# Mean nearest-neighbour distance and lattice parameter c of crystals of the NiAs type that contain nitrogen

Below are 9 crystals of the NiAs type that contain nitrogen. The mean nearest-neighbour distance and lattice parameter c shown for them are PET-MAD-S 1.6 results from UPET.

| crystal | mean nearest-neighbour distance (Å) | c (Å) |
|---|---|---|
| YN | 2.469 | 5.981 |
| WN | 2.182 | 5.787 |
| InN | 2.350 | 5.646 |
| TcN | 2.147 | 5.597 |
| ZrN | 2.294 | 5.575 |
| TiN | 2.148 | 5.201 |
| VN | 2.059 | 5.193 |
| GaN | 2.130 | 5.040 |
| AlN | 2.032 | 4.856 |

The lattice parameter c and the mean nearest-neighbour distance tend to move together. A larger lattice parameter c usually comes with a larger mean nearest-neighbour distance. There can be exceptions. Compare WN with InN. The lattice parameter c is 5.787 Å for WN and 5.646 Å for InN. The mean nearest-neighbour distance is 2.182 Å for WN and 2.350 Å for InN. So here the trend breaks, since the mean nearest-neighbour distance of WN is smaller. Look at AlN 4.856 Å, GaN 5.040 Å, InN 5.646 Å. Only one element changes, going down a group. The lattice parameter c grows at every step.